Crystals that contain gallium: calculated band gaps

For 17 crystals that contain gallium, the band gaps listed in the table are results of calculations carried out with GPAW 26.7.0 at the GLLB-SC level. The crystal structures used here had previously been relaxed with PBE. The column of mean atomic masses derives from the formulas and not from the calculations.

```
crystal            band gap (eV)  mean atomic mass (u)
GaInTe2 (I222)               0.3                109.94
Ga2TeS (Ima2)                0.5                 74.78
GaInN2 (P-4m2)               0.9                 53.14
GaSbTe3 (Cc)                 1.3                114.86
AlGa2As2P (Imm2)             1.9                 57.87
Sc2GaN3 (P-3m1)              2.4                 33.61
AlGa6InN8 (Pm)               2.4                 42.01
Al2GaInP4 (P-42m)            2.4                 45.30
Sc2GaN3 (C2/m)               2.4                 33.61
AlGa2P3 (Imm2)               2.8                 43.23
YSc2Al2GaN6 (C2)             2.9                 32.21
ZnGa2S4 (I-42m)              3.2                 47.58
ZnGa2S4 (Aem2)               3.2                 47.58
GaInO3 (R-3)                 3.3                 46.51
YGaH2O4 (Pm)                 5.8                 28.08
AlGaO3 (R3)                  6.2                 28.94
ScGaO3 (R-3)                 7.0                 32.54
```

In most of these crystals a higher mean atomic mass is matched by a smaller band gap, although this holds as a tendency rather than a rule. One departure from the trend concerns ZnGa2S4 (I-42m) and Sc2GaN3 (P-3m1). Although the mean atomic mass of ZnGa2S4 (I-42m) is higher, at 47.58 u compared with 33.61 u, its band gap is larger, 3.2 eV against 2.4 eV. GaInTe2 has the smallest band gap in the table, 0.3 eV, whereas that of ScGaO3, 7.0 eV, is the largest. Those 4 crystals in the table that contain oxygen show a mean band gap of 5.6 eV, the rest one of 2.0 eV. With almost matching mean atomic masses of 32.21 u and 32.54 u, YSc2Al2GaN6 and ScGaO3 nonetheless differ distinctly in band gap (2.9 eV versus 7.0 eV).